Table: lattice parameter b, lattice parameter a, minimum optical phonon frequency and minimum direct gap of crystals of space group Ibam that contain arsenic

This table gives calculated values of the lattice parameter b, lattice parameter a, minimum optical phonon frequency and minimum direct gap for 6 crystals of space group Ibam that contain arsenic. All calculations were carried out with PBE in the unnamed code.

<table>
<tr><th>crystal</th><th>b (Å)</th><th>a (Å)</th><th>min. optical phonon at Γ (cm⁻¹)</th><th>minimum direct gap (eV)</th></tr>
<tr><td>K2NaGaAs2</td><td>15.04</td><td>6.801</td><td>69.48</td><td>0.8</td></tr>
<tr><td>K2NaAlAs2</td><td>15.11</td><td>6.808</td><td>73.94</td><td>1.2</td></tr>
<tr><td>K2GeAs2</td><td>13.51</td><td>7.093</td><td>60.74</td><td>0.9</td></tr>
<tr><td>K2PbAs2</td><td>13.54</td><td>7.478</td><td>26.17</td><td>0.5</td></tr>
<tr><td>K2TiAs2</td><td>13.49</td><td>7.277</td><td>56.50</td><td>0.3</td></tr>
<tr><td>K2NaInAs2</td><td>15.52</td><td>6.826</td><td>65.58</td><td>0.6</td></tr>
</table>

There is a general tendency for the minimum optical phonon frequency to fall as the lattice parameter a rises: a larger lattice parameter a mostly goes with a lower minimum optical phonon frequency. Compare K2NaAlAs2 with K2NaGaAs2: K2NaAlAs2 has the larger lattice parameter a (6.808 Å against 6.801 Å) but the higher minimum optical phonon frequency (73.94 cm⁻¹ against 69.48 cm⁻¹). Of the crystals in the table, 3 contain sodium. Their mean lattice parameter a is 6.812 Å, whereas that of the rest is 7.283 Å.